Below are distance to the site's neighbours and change in volume per atom for 16 point defects in crystals that contain silicon. The values were computed with HSE06, using the unnamed code.

| crystal | crystal structure | defect | mean distance to neighbours (Å) | change in volume (%) |
|---|---|---|---|---|
| Sr3SiO | Imma | Sn-doped, cell of 40 atoms | 3.615 | 0.9 |
| Hf5Si3 | P6_3/mcm | 10% Zr | 3.191 | 0.4 |
| ZnAg2SiTe4 | I-4 | Bi-doped, cell of 40 atoms | 2.931 | 2.4 |
| YSi3 | I4/mmm | 25% Hf | 2.913 | -3.1 |
| Hf3Si2 | P4/mbm | As-doped, cell of 30 atoms | 2.764 | 0.1 |
| Ti5Si3 | P6_3/mcm | Hf-doped, cell of 48 atoms | 2.663 | 1.0 |
| SrSiO3 | cubic perovskite | Ba-doped, cell of 40 atoms | 2.634 | 1.4 |
| WSi2 | P6_222 | Pt-doped, cell of 27 atoms | 2.632 | 1.6 |
| FeCo2Si | Heusler | Pt-doped, cell of 32 atoms | 2.537 | 2.7 |
| Mo5Si3 | I4/mcm | 10% V | 2.484 | -1.2 |
| YSi2 | I4_1/amd | Ge-doped, cell of 30 atoms | 2.456 | 0.8 |
| CoSi2 | fluorite | Pt-doped, cell of 24 atoms | 2.359 | 1.8 |
| ZrNi2Si2 | I4/mmm | 5.56% Ga | 2.336 | 0.5 |
| Hg2SiGeP4 | I-4 | C-doped, cell of 40 atoms | 2.084 | -2.4 |
| Si3N4 | P6_3/m | 4.17% Nb | 1.970 | 1.8 |
| TiWSi3C5 | P3m1 | N-doped, cell of 40 atoms | 1.930 | -0.7 |

The data show no clear dependence of distance to the site's neighbours on change in volume per atom.